## Computed surface energy and mean nearest-neighbour distance for films that contain nickel

Below are 7 films that contain nickel. For each one the table gives the surface energy and mean nearest-neighbour distance, as calculated with MACE-MPA-0 in MACE.

| crystal | crystal structure | film | surface energy (J/m²) | mean nearest-neighbour distance (Å) |
|---|---|---|---|---|
| FeNiB2(010) | Pmc2_1 | 3.9 Å | 2.2 | 1.865 |
| Ti3Co2NiSi3(110) | Amm2 | 5.2 Å | 2.5 | 2.328 |
| NiRuSi2(001) | P2_1 | 9.1 Å | 1.6 | 2.371 |
| NiMo2(101) | I4/mcm | 3.7 Å | 2.4 | 2.451 |
| NbAl5Ni2(100) | I4/mmm | 7.9 Å | 1.7 | 2.474 |
| In2Ni3Bi2(001) | C2/m | 15.4 Å | 0.6 | 2.619 |
| MnNiTe2(10-10) | P-3m1 | 10.5 Å | 0.2 | 2.653 |

- The table spans surface energy values from 0.2 J/m² for MnNiTe2(10-10) up to 2.5 J/m² for Ti3Co2NiSi3(110).
- A larger mean nearest-neighbour distance mostly comes with a lower surface energy in this table, though not in every case.
- Counterexample: Ti3Co2NiSi3(110), mean nearest-neighbour distance 2.328 Å, surface energy 2.5 J/m², against FeNiB2(010), mean nearest-neighbour distance 1.865 Å, surface energy 2.2 J/m². The mean nearest-neighbour distance is larger for Ti3Co2NiSi3(110), the surface energy higher.